# Band gap and electron affinity for films with (100) faces that contain oxygen

We calculated the band gap and electron affinity of 9 films with (100) faces that contain oxygen with RPBE, using GPAW. The values are collected below. Structures come from an earlier relaxation with PBE.

```
crystal,crystal structure,film,band gap (eV),electron affinity (eV)
TeO3(100),Pnma,7.9 Å,0.59,7.71
GeSnO4(100),Cmmm,16.3 Å,0.61,7.11
SnSiO4(100),P-42_1m,9.1 Å,1.93,5.32
ZnSnO3(100),C2/m,18.9 Å,0.67,5.26
TiO2(100),–,"9 Å, O at the surface",2.34,5.19
Ga2O3(100),C2/m,18.2 Å,2.10,4.77
SiGeN2O(100),P2_1,9.7 Å,2.85,3.78
SiGeO4(100),P2_1,4.4 Å,4.32,3.53
Cs3Na6B3S2O7(100),–,"9 Å, S at the surface",1.67,1.54
```

Sorting by electron affinity roughly reverses the order by band gap: a larger electron affinity mostly goes with a smaller band gap. Compare TiO2(100) and Cs3Na6B3S2O7(100): the electron affinity of TiO2(100) is larger (5.19 eV against 1.54 eV), while its band gap of 2.34 eV is larger than the 1.67 eV of Cs3Na6B3S2O7(100). The band gap is largest for SiGeO4(100) and smallest for TeO3(100), with values of 4.32 eV and 0.59 eV. Close in electron affinity (5.26 eV against 5.19 eV), ZnSnO3(100) and TiO2(100) still differ clearly in band gap (0.67 eV against 2.34 eV). The mean band gap is 3.03 eV for the 3 crystals that contain silicon and 1.33 eV for all others.